**Calculated band gap and mean nearest-neighbour distance of crystals with the Heusler structure that contain antimony**

This memo collects calculated band gap and mean nearest-neighbour distance for 8 crystals with the Heusler structure that contain antimony. The calculations were run with PBEsol in SIESTA.

```json
[
  {"crystal": "Li2CdSb", "band gap (eV)": 0.0, "mean nearest-neighbour distance (Å)": 2.901},
  {"crystal": "KNa2Sb", "band gap (eV)": 0.8, "mean nearest-neighbour distance (Å)": 3.332},
  {"crystal": "NaLi2Sb", "band gap (eV)": 0.7, "mean nearest-neighbour distance (Å)": 2.940},
  {"crystal": "NiCu2Sb", "band gap (eV)": 0.0, "mean nearest-neighbour distance (Å)": 2.617},
  {"crystal": "Li2AgSb", "band gap (eV)": 0.0, "mean nearest-neighbour distance (Å)": 2.801},
  {"crystal": "RbLi2Sb", "band gap (eV)": 1.1, "mean nearest-neighbour distance (Å)": 3.185},
  {"crystal": "Li2CuSb", "band gap (eV)": 0.0, "mean nearest-neighbour distance (Å)": 2.708},
  {"crystal": "CsLi2Sb", "band gap (eV)": 0.7, "mean nearest-neighbour distance (Å)": 3.289}
]
```

The mean nearest-neighbour distance and the band gap mostly move in the same direction. A crystal with a larger mean nearest-neighbour distance usually also has a larger band gap. One exception: KNa2Sb has a larger mean nearest-neighbour distance than RbLi2Sb (3.332 Å against 3.185 Å), while the band gap of KNa2Sb is smaller (0.8 eV against 1.1 eV).

The band gaps from PBEsol are usually below the measured values.